## Current results on lattice parameter b and lattice parameter c for crystals of space group Immm

This report covers 8 crystals of space group Immm. For each of them I calculated the lattice parameter b and lattice parameter c with MS-PBEl in VASP, and the table gives the values.

| crystal | b (Å) | c (Å) |
|---|---|---|
| Hf3SnO8 | 6.8229 | 6.86 |
| Nb2NiSi2 | 5.0487 | 7.72 |
| Ge3SnO8 | 6.4003 | 6.51 |
| Nb2CoSi2 | 5.0320 | 7.76 |
| Hf2AlSi2 | 5.5599 | 7.74 |
| Nb2PtSi2 | 5.2076 | 7.74 |
| Nb2CuSi2 | 5.1682 | 7.61 |
| Sc2TaNbO8 | 6.7110 | 6.93 |

Hf3SnO8 comes out with the largest lattice parameter b in the table, 6.8229 Å, while the smallest lattice parameter b, 5.0320 Å, belongs to Nb2CoSi2. On the whole, a smaller lattice parameter b is mostly found in the crystals whose lattice parameter c is larger. I note an exception in Hf2AlSi2 compared with Nb2CuSi2: its lattice parameter c is larger (7.74 Å versus 7.61 Å), while its lattice parameter b is larger (5.5599 Å versus 5.1682 Å). Averaged over the 3 crystals that contain oxygen, the lattice parameter b is 6.6447 Å. For the rest it is 5.2033 Å.